## Density of states near the Fermi level and mean nearest-neighbour distance computed for a set of films with (10-10) faces

Below are the density of states near the Fermi level and mean nearest-neighbour distance of 14 films with (10-10) faces. They were calculated with VASP, using r2SCAN.

| crystal | crystal structure | film | DOS within 0.2 eV of the Fermi level (states/eV per atom) | mean nearest-neighbour distance (Å) |
|---|---|---|---|---|
| Mg2Cu3Si(10-10) | P6_3/mmc | 12.9 Å | 0.272 | 2.53 |
| Ta2NbC3(10-10) | P-3m1 | 8.2 Å | 0.306 | 2.08 |
| PtSn(10-10) | NiAs type | 10.7 Å | 0.389 | 2.71 |
| HfReSi(10-10) | P-62m | 12.0 Å | 0.432 | 2.56 |
| Pd2As(10-10) | P-62m | 17.3 Å | 0.445 | 2.50 |
| ZrV2N3(10-10) | P-3m1 | 5.2 Å | 0.448 | 1.90 |
| HfTiN2(10-10) | P-3m1 | 6.2 Å | 0.482 | 2.03 |
| TiMoN2(10-10) | P-3m1 | 7.4 Å | 0.567 | 2.07 |
| Sc2CO(10-10) | R-3m | 3.7 Å | 0.569 | 2.09 |
| TaW6(10-10) | R-3 | 10.3 Å | 0.632 | 2.67 |
| TiGaNi(10-10) | P-62m | 17.4 Å | 0.635 | 2.47 |
| Nb6C5N(10-10) | P-31m | 4.6 Å | 0.899 | 2.06 |
| PdIr5(10-10) | P-3m1 | 9.4 Å | 1.115 | 2.65 |
| IrRu(10-10) | P-3m1 | 9.4 Å | 1.286 | 2.62 |

The mean nearest-neighbour distance showed no clear dependence on density of states near the Fermi level across the table. At 1.286 states/eV per atom, IrRu(10-10) showed the highest density of states near the Fermi level of the table. Mg2Cu3Si(10-10) showed the lowest density of states near the Fermi level, at 0.272 states/eV per atom. The density of states near the Fermi level of Pd2As(10-10) (0.445 states/eV per atom) was close to that of ZrV2N3(10-10) (0.448 states/eV per atom). Their mean nearest-neighbour distance, however, was clearly different, at 2.50 Å and 1.90 Å.